Below are density, elastic constant C13 and shear modulus for 6 crystals that contain cadmium. All values come from PBE calculations run in VASP.

| crystal | structure | density (g/cm³) | C13 (GPa) | shear modulus (GPa) |
|---|---|---|---|---|
| Hf2CdAg | P4mm | 11.5 | 83.2 | 44.7 |
| Cd2TeSe | P4/mmm | 6.8 | 34.0 | 23.0 |
| ZnCd2S3 | I-4m2 | 4.5 | 50.4 | 21.0 |
| ZnCdTe2 | I-42d | 5.5 | 32.2 | 17.4 |
| Cd2TeS | R3m | 5.2 | 28.5 | 14.2 |
| MgCdTe2 | R3m | 4.6 | 22.7 | 12.8 |

At 11.5 g/cm³, the density of Hf2CdAg is the highest in the table. At 4.5 g/cm³, that of ZnCd2S3 is the lowest. Shear modulus and density mostly change together, with higher shear moduli going along with higher densities. Compare ZnCd2S3 and Cd2TeS. With 21.0 GPa, the shear modulus of ZnCd2S3 is higher than the 14.2 GPa of Cd2TeS, yet its density, 4.5 g/cm³, is lower than 5.2 g/cm³.

Volumes from PBE tend to be slightly larger than measured ones, which makes the densities slightly too low.